The following table contains the surface energy, density of states near the Fermi level and work function of 8 films with (11-20) faces. None of the values are measured. They were obtained from calculations with PBEsol in PySCF.

| crystal | crystal structure | film | surface energy (J/m²) | DOS within 0.2 eV of the Fermi level (states/eV per atom) | work function (eV) |
|---|---|---|---|---|---|
| Bi(11-20) | R-3m | 18.1 Å | 0.55 | 0.384 | 4.22 |
| PdBi(11-20) | NiAs type | 8.5 Å | 0.83 | 0.516 | 4.38 |
| TaAs(11-20) | WC type | 11.8 Å | 2.27 | 0.378 | 4.41 |
| AlAg(11-20) | R-3m | 8.7 Å | 1.04 | 0.415 | 4.41 |
| SiGePbC(11-20) | P3m1 | 5.7 Å | 0.90 | 0.426 | 4.71 |
| SiGe2Pb(11-20) | R3m | 6.3 Å | 0.60 | 0.427 | 4.76 |
| CdSnSb2(11-20) | P3m1 | 6.9 Å | 0.36 | 0.664 | 4.79 |
| Pt2Te2SeS(11-20) | P3m1 | 7.8 Å | 1.06 | 0.594 | 5.05 |

Among the crystals in the table, Pt2Te2SeS(11-20) has the largest work function, at 5.05 eV, and Bi(11-20) the smallest, at 4.22 eV. In general, the work function is larger where the density of states near the Fermi level is higher, with some exceptions. Not every pair follows this rule. With 0.516 states/eV per atom against 0.426 states/eV per atom, PdBi(11-20) has a higher density of states near the Fermi level than SiGePbC(11-20), but its work function is smaller: 4.38 eV compared with 4.71 eV.